**Product of resistivity and mean free path and bulk modulus across crystals of the Cu3Au type**

For 10 crystals of the Cu3Au type, the product of resistivity and mean free path and bulk modulus given below were calculated at the PBE level using VASP.

```
crystal  resistivity × mean free path (×10⁻¹⁶ Ω m²)  bulk modulus (GPa)
YSn3                                            9.4               57.07
AgAu3                                           9.8              127.35
LaIn3                                          12.2               49.98
MnZn3                                           8.5               84.22
Zr3Al                                          15.1               99.86
YGa3                                            9.4               67.22
TiNi3                                          32.6              190.15
Zn3Au                                           8.3               94.49
Pd3Rh                                           4.2              188.38
CaAg3                                           9.5               53.39
```

In terms of product of resistivity and mean free path, TiNi3 (32.6 ×10⁻¹⁶ Ω m²) and Pd3Rh (4.2 ×10⁻¹⁶ Ω m²) mark the two ends of the range. Within this set, the product of resistivity and mean free path shows no consistent dependence on the bulk modulus. With bulk modulus values of 190.15 GPa and 188.38 GPa, TiNi3 and Pd3Rh are close in this respect. Their product of resistivity and mean free path, however, is 32.6 ×10⁻¹⁶ Ω m² and 4.2 ×10⁻¹⁶ Ω m² respectively.